We have now calculated the transverse speed of sound, longitudinal speed of sound and density for 6 crystals of three elements, using PBEsol in VASP, and the results are collected in the table.

| crystal | transverse speed of sound (km/s) | longitudinal speed of sound (km/s) | density (g/cm³) |
|---|---|---|---|
| HfTiN2 (P4/mmm) | 4.24 | 7.262 | 10.1 |
| Al4Ru3Os (Im-3m) | 3.55 | 6.411 | 9.4 |
| CdHg3S4 (P-43m) | 1.53 | 3.447 | 6.9 |
| AlIn3N4 (Pmm2) | 3.20 | 6.100 | 6.3 |
| Ti3GaN2 (P6_3/mmc) | 4.76 | 7.995 | 5.8 |
| AlIn2P3 (P3m1) | 2.96 | 5.422 | 4.1 |

The transverse speed of sound and the density don't seem to be connected in any clear way here. At the top end of the density column is HfTiN2 (10.1 g/cm³), and at the bottom end is AlIn2P3 (4.1 g/cm³).